For 12 crystals that contain aluminium, bulk modulus, minimum optical phonon frequency and estimated Vickers hardness were computed. The method was PET-OMat-S+D3(BJ), and the program was UPET 0.3.1. The table shows the results.

| crystal | structure | bulk modulus (GPa) | min. optical phonon at Γ (cm⁻¹) | estimated Vickers hardness (GPa) |
|---|---|---|---|---|
| AlGa4In2N7 | Imm2 | 161.58 | 73 | 13.1 |
| Al4B3P7 | Cm | 110.99 | 104 | 10.5 |
| AlGa2P2N | Cm | 100.00 | 112 | 9.0 |
| Al2Ga2BP5 | R3m | 95.11 | 61 | 7.9 |
| Al4P3N | Amm2 | 96.91 | 80 | 7.5 |
| Al2InP2N | Imm2 | 97.85 | 120 | 7.4 |
| Al4AsP3 | P-4m2 | 83.94 | 88 | 6.7 |
| Al4As3P | P-43m | 76.04 | 91 | 6.2 |
| Al3In2SbAs4 | R3m | 59.56 | 33 | 4.5 |
| Al2InSb2As | Cm | 54.33 | 49 | 4.0 |
| AlIn3Sb2P2 | Amm2 | 53.81 | 34 | 3.9 |
| AlIn3Sb3P | R3m | 49.37 | 38 | 3.5 |

Where the estimated Vickers hardness is higher, the bulk modulus is mostly higher too. Al2Ga2BP5 does not follow this. Its estimated Vickers hardness is higher than that of Al2InP2N, 7.9 GPa against 7.4 GPa. Yet its bulk modulus is lower: 95.11 GPa against 97.85 GPa. Split the table by whether the crystals contain antimony. The 4 that do have a mean bulk modulus of 54.27 GPa. The others have a mean of 102.80 GPa.